The table lists the elastic constant C13, elastic constant C33, maximum zone-centre phonon frequency without LO shift and minimum optical phonon frequency of 15 crystals of space group R-3m that contain oxygen. All values were calculated with SevenNet-0 in SevenNet.

```
crystal     C13 (GPa)  C33 (GPa)  max. phonon at Γ, no LO shift (cm⁻¹)  min. optical phonon at Γ (cm⁻¹)
KAsO2            53.0     126.37                                 366.5                             −301
KSbO2            29.6      94.05                                 385.4                             −195
KBiO2            31.7      93.81                                 394.0                              −41
ZnCd4O5         109.9     214.10                                 425.7                               51
Mg2GaIn3O8       90.1     221.98                                 585.8                               76
Mg4ZnO5          76.0     271.73                                 590.0                              101
Mg2Ti3GaO8      113.2     288.26                                 601.0                              −41
AlAgO2           63.2     399.98                                 629.0                               89
Sc3Zn2AlO8       95.5     260.97                                 629.1                              128
Zn2Al3GaO8      105.6     338.92                                 710.0                              166
Mg3ZnSi2O8       97.2     323.68                                 803.7                              132
Sr3Ta2O8         70.5     195.84                                 868.0                             −102
Rb2ZnSeSO6       19.2      59.24                                 906.0                               39
K2Al2SO3         27.1      98.73                                 971.0                             −172
Al2Tl2SO3        31.2      94.84                                 984.3                             −151
```

In most cases, where the elastic constant C13 is higher, the elastic constant C33 is higher. Compare ZnCd4O5 and AlAgO2. ZnCd4O5 has the higher elastic constant C13, 109.9 GPa against 63.2 GPa. Its elastic constant C33, 214.10 GPa, is still lower than the 399.98 GPa of AlAgO2. Negative entries in the table are imaginary frequencies. Such a mode shows that the structure is not stable as given.